Electron affinity and mean nearest-neighbour distance in films that contain cadmium

Calculations with PBE in GPAW 26.7.0 gave the electron affinity and mean nearest-neighbour distance of 10 films that contain cadmium. The table shows the results.

| crystal | crystal structure | film | electron affinity (eV) | mean nearest-neighbour distance (Å) |
|---|---|---|---|---|
| BaCd2TeC(11-20) | P3m1 | 8.8 Å | 3.19 | 2.4438 |
| Cd2SnF6(100) | I4/mmm | 5.9 Å | 4.11 | 2.3207 |
| BeCd2Se2S(010) | Imm2 | 12.3 Å | 4.04 | 2.3505 |
| Zn2CdSe2S(010) | Cm | 6.1 Å | 3.94 | 2.3927 |
| ZnCd2SeS2(11-20) | P3m1 | 4.1 Å | 3.79 | 2.4017 |
| MgCdSeS(11-20) | R3m | 6.3 Å | 3.82 | 2.4676 |
| CdSn2Te2Se(010) | P2_1/m | 8.8 Å | 4.08 | 2.8273 |
| CdHgTeS(11-20) | R3m | 8.9 Å | 4.31 | 2.6076 |
| Cd3SeS2(11-20) | P3m1 | 8.5 Å | 4.38 | 2.5248 |
| ZnCd2Te3(100) | I-4m2 | 6.8 Å | 3.75 | 2.7316 |

The electron affinity ranges from 3.19 eV for BaCd2TeC(11-20) to 4.38 eV for Cd3SeS2(11-20). We find no clear link between the mean nearest-neighbour distance and the electron affinity here.